## Numerical results for crystals with the Heusler structure that contain gold: formation energy, minimum optical phonon frequency and lattice parameter a

The table lists the calculated formation energy, minimum optical phonon frequency and lattice parameter a of 8 crystals with the Heusler structure that contain gold. All values were obtained with PET-OMat-S in UPET 0.3.1.

| crystal | formation energy (eV/atom) | min. optical phonon at Γ (cm⁻¹) | a (Å) |
|---|---|---|---|
| InAuSn2 | 0.0293 | 30.66 | 7.357 |
| MnAu2Sn | -0.0617 | 74.00 | 6.713 |
| Al2AuPd | -0.5779 | 80.19 | 6.270 |
| MnAlAu2 | -0.2761 | 80.54 | 6.381 |
| InAg2Au | -0.0647 | 83.36 | 6.709 |
| Cu2AuSn | 0.0044 | 92.88 | 6.382 |
| Al2CoAu | -0.3295 | 98.80 | 6.082 |
| AgAuPd2 | -0.0661 | 114.80 | 6.430 |

Across the table, the lattice parameter a mostly increases with the formation energy. Compared with InAg2Au, Cu2AuSn has a higher formation energy (0.0044 eV/atom against -0.0647 eV/atom) but a lattice parameter a that is smaller (6.382 Å against 6.709 Å). This pair runs against the tendency. The mean formation energy is -0.3945 eV/atom among the 3 crystals that contain aluminium and -0.0318 eV/atom among the others. In the table, the formation energy of InAuSn2 (0.0293 eV/atom) is the highest, and that of Al2AuPd (-0.5779 eV/atom) the lowest.